The 8 crystals that contain calcium in the table are listed with their density and volume per atom. These were obtained from calculations with PET-MAD-S 1.6 in UPET 0.3.1.

```
crystal,structure,density (g/cm³),volume per atom (Å³)
Ca2ZrTiO6,Fm-3m,4.2,12.59
CaZrSi2Ge2,Imm2,4.6,19.99
SrCaHgSn,I-4m2,6.2,29.95
CaAg3,I4/mmm,7.4,20.34
CaZn2BiP,Pmmm,5.8,23.36
Ca2PbF6,P-3m1,5.0,14.81
Ca4P2O,I4/mmm,2.6,21.64
CaLi2,P6_3/mmc,1.0,28.49
```

Sorting by the volume per atom does not give any clear pattern in the density. Density is determined by the mean atomic mass and the volume per atom alone: it is their quotient. Taking u for mass and Å³ for volume, the factor 1.6605 converts the result to g/cm³. The density ranges from 1.0 g/cm³ for CaLi2 to 7.4 g/cm³ for CaAg3.